Crystals of space group I4/m: formation energy, volume per atom, density and band gap

The formation energy, volume per atom, density and band gap tabulated here were calculated for 8 crystals of space group I4/m. The calculations used r2SCAN and were run in the unnamed plane-wave code.

\begin{tabular}{lrrrr}
\hline
crystal & formation energy (eV/atom) & volume per atom (Å³) & density (g/cm³) & band gap (eV) \\
\hline
Ca2ZrNbO6 & -3.2490 & 12.758 & 4.69 & 0.0 \\
Ba4MgO5 & -2.6066 & 18.778 & 5.78 & 2.7 \\
Ca2TiPtO6 & -2.5676 & 11.410 & 6.10 & 1.3 \\
CaWPb2O6 & -2.1543 & 14.070 & 8.67 & 2.4 \\
Hf5S4 & -1.2577 & 19.556 & 9.63 & 0.0 \\
Pt4W & -0.2766 & 15.220 & 21.04 & 0.0 \\
Pd4W & -0.0783 & 14.802 & 13.68 & 0.0 \\
Ni4W & -0.0617 & 11.355 & 12.24 & 0.0 \\
\hline
\end{tabular}

At −0.0617 eV/atom, the formation energy of Ni4W exceeds that of every other entry, and at −3.2490 eV/atom, the formation energy of Ca2ZrNbO6 is below all the rest. Crystals with a higher formation energy tend, on the whole, to have a higher density as well.

An exception is Ni4W compared with Pt4W: although the formation energy of Ni4W is higher (−0.0617 eV/atom against −0.2766 eV/atom), its density is lower (12.24 g/cm³ against 21.04 g/cm³). The formation energy decreases steadily through the series Ni4W −0.0617 eV/atom, Pd4W −0.0783 eV/atom, Pt4W −0.2766 eV/atom, which differs only in one element taken from successive rows of the same group. A mean formation energy of −2.6444 eV/atom is found for the 4 crystals that contain oxygen, and one of −0.4186 eV/atom for those that do not.

Some of the crystals considered exist only on paper, and calculations of this type give no indication of whether all of them can be made.